A look at density and mean nearest-neighbour distance in crystals that contain carbon

For 8 crystals that contain carbon, we calculated the density and mean nearest-neighbour distance. The calculations used GFN1-xTB and were carried out in tblite. The calculations did not produce the mean atomic mass. It follows from the formula of each crystal.

```json
[
  {"crystal": "GeC7 (Amm2)", "mean atomic mass (u)": 19.59, "density (g/cm³)": 4.51, "mean nearest-neighbour distance (Å)": 1.5942},
  {"crystal": "V3WC4 (Pm-3m)", "mean atomic mass (u)": 48.09, "density (g/cm³)": 9.02, "mean nearest-neighbour distance (Å)": 2.0687},
  {"crystal": "HfTi4C2N3 (Imm2)", "mean atomic mass (u)": 43.60, "density (g/cm³)": 7.42, "mean nearest-neighbour distance (Å)": 2.0940},
  {"crystal": "Ti2VCN2 (Imm2)", "mean atomic mass (u)": 31.12, "density (g/cm³)": 5.92, "mean nearest-neighbour distance (Å)": 2.0145},
  {"crystal": "Sn7C (P-43m)", "mean atomic mass (u)": 105.37, "density (g/cm³)": 6.23, "mean nearest-neighbour distance (Å)": 2.4293},
  {"crystal": "Si5Ge4SnC2 (Cm)", "mean atomic mass (u)": 47.81, "density (g/cm³)": 4.19, "mean nearest-neighbour distance (Å)": 2.1565},
  {"crystal": "TaSi8SnC10 (Pm)", "mean atomic mass (u)": 32.22, "density (g/cm³)": 4.58, "mean nearest-neighbour distance (Å)": 1.9315},
  {"crystal": "TiSi4C5 (Imm2)", "mean atomic mass (u)": 22.03, "density (g/cm³)": 3.23, "mean nearest-neighbour distance (Å)": 1.9193}
]
```

Sn7C has the largest mean nearest-neighbour distance in the table. The smallest belongs to GeC7. As a rule, the mean nearest-neighbour distance is larger where the mean atomic mass is higher. V3WC4 and HfTi4C2N3 go against this tendency. V3WC4 has the higher mean atomic mass, 48.09 u against 43.60 u. Yet its mean nearest-neighbour distance is smaller, 2.0687 Å against 2.0940 Å.

Whether all of these crystals can be made is a question these calculations leave open. Some exist only on paper.